I calculated the densities of states near the Fermi level for 13 crystals that contain gallium with PBEsol, using FLEUR, and list the results below. Structural relaxation was done separately, with r2SCAN, before these runs. I did not calculate the mean atomic mass. It follows from the chemical formula.

| crystal | DOS within 0.2 eV of the Fermi level (states/eV per atom) | mean atomic mass (u) |
|---|---|---|
| Ti4Al3Ga (Cmmm) | 0.867 | 42.77 |
| Ti2GaN (P6_3/mmc) | 0.414 | 44.87 |
| VGa (P4/mmm) | 0.722 | 60.33 |
| Sc2GaAg (P4/mmm) | 0.948 | 66.88 |
| LuGa5Co (P4/mmm) | 0.280 | 83.22 |
| Zr3Ga (Cu3Au type) | 0.730 | 85.85 |
| GaSb (P4/mmm) | 0.549 | 95.74 |
| Ta3Nb3Ga4 (Amm2) | 0.373 | 110.05 |
| Al4GaIr5 (P4/mmm) | 0.305 | 113.88 |
| GaCuRe2 (P4/mmm) | 0.702 | 126.42 |
| SrGa2Pt3 (P6/mmm) | 0.262 | 135.38 |
| GaAgRe2 (P4/mmm) | 0.871 | 137.50 |
| GaAuRe2 (P4/mmm) | 0.768 | 159.78 |

The density of states near the Fermi level and the mean atomic mass do not follow each other in any clear way here. Mean density of states near the Fermi level: 0.780 states/eV per atom for the 3 crystals that contain rhenium, 0.545 states/eV per atom for the rest.